Calculated density of states near the Fermi level and Fermi velocity of elemental crystals

We calculate the density of states near the Fermi level and Fermi velocity of 7 elemental crystals with AM05+SOC in VASP, and the table below gives the results. All structures have already been relaxed with PBEsol, and we use them as they are.

```
crystal  structure  DOS within 0.2 eV of the Fermi level (states/eV per atom)  mean Fermi velocity (×10⁵ m/s)
Pa          I4/mmm                                                      2.405                            4.49
Ti             bcc                                                      2.172                            3.10
La          I4/mmm                                                      1.922                            4.04
Ta             bcc                                                      1.355                            5.93
In             bcc                                                      0.463                           15.04
Na          I4/mmm                                                      0.459                           10.61
In          I4/mmm                                                      0.458                           14.63
```

Of all entries, Pa shows the highest density of states near the Fermi level (2.405 states/eV per atom) and In (I4/mmm) the lowest density of states near the Fermi level (0.458 states/eV per atom). We see density of states near the Fermi level and Fermi velocity move in opposite directions in most rows: a crystal with a higher density of states near the Fermi level usually has a lower Fermi velocity. Pa and Ti go against this tendency. The density of states near the Fermi level of Pa is higher (2.405 states/eV per atom against 2.172 states/eV per atom), yet its Fermi velocity is higher (4.49 ×10⁵ m/s against 3.10 ×10⁵ m/s).